The table below lists the mean nearest-neighbour distance, ionisation energy, band gap and surface energy of 7 films with (10-11) faces that contain oxygen, calculated with PBEsol in the unnamed code.

```
crystal         crystal structure    film  mean nearest-neighbour distance (Å)  ionisation energy (eV)  band gap (eV)  surface energy (J/m²)
Sc2O3(10-11)                P-3m1  10.3 Å                                1.973                   2.669          0.839                    2.0
MgGeO3(10-11)                 R-3  16.4 Å                                1.878                   5.934          2.527                    1.7
ZnGeO3(10-11)                 R-3  12.4 Å                                1.851                   7.133          1.724                    1.4
CaSnO3(10-11)                 R-3  18.2 Å                                2.083                   5.097          2.172                    1.4
ZrGe2O6(10-11)              P-31m  12.4 Å                                1.875                   7.116          3.191                    1.1
SrTa2O6(10-11)              P-31m  10.4 Å                                1.968                   7.184          4.314                    0.7
KSbO3(10-11)                  R-3   4.5 Å                                2.066                   5.708          2.549                    0.6
```

At the top of the range in band gap sits SrTa2O6(10-11) with 4.314 eV, and at the bottom Sc2O3(10-11) with 0.839 eV. As a rule, the surface energy tends to be lower where the band gap is larger. Against the tendency, the surface energy of MgGeO3(10-11) is higher than that of ZnGeO3(10-11) (1.7 J/m² against 1.4 J/m²), even though MgGeO3(10-11) has the larger band gap (2.527 eV against 1.724 eV). MgGeO3(10-11) and KSbO3(10-11) have nearly the same band gap (2.527 eV and 2.549 eV), but clearly different surface energy: 1.7 J/m² against 0.6 J/m².